Volume per atom and formation energy in a set of crystals of space group P3m1 that contain nitrogen

Listed here are 9 crystals of space group P3m1 that contain nitrogen with their volume per atom and formation energy, calculated at the PBEsol level using VASP.

```
crystal      volume per atom (Å³)  formation energy (eV/atom)
GaIn4B3N8                  11.223                       0.018
Al3In3As4N2                20.847                      -0.144
TaW2Mo3N6                  11.780                      -0.362
VW7N8                       9.827                      -0.525
AlGa2BN4                    9.785                      -0.769
Al3AsN2                    13.525                      -0.784
Al5InP2N4                  13.828                      -0.807
HfTa2CN2                   10.971                      -1.190
HfTiN2                     10.363                      -1.942
```

The formation energy ranges from -1.942 eV/atom for HfTiN2 to 0.018 eV/atom for GaIn4B3N8. The formation energy does not follow the volume per atom in any evident way here. The 3 crystals that contain indium have a mean formation energy of -0.311 eV/atom, and the others one of -0.929 eV/atom.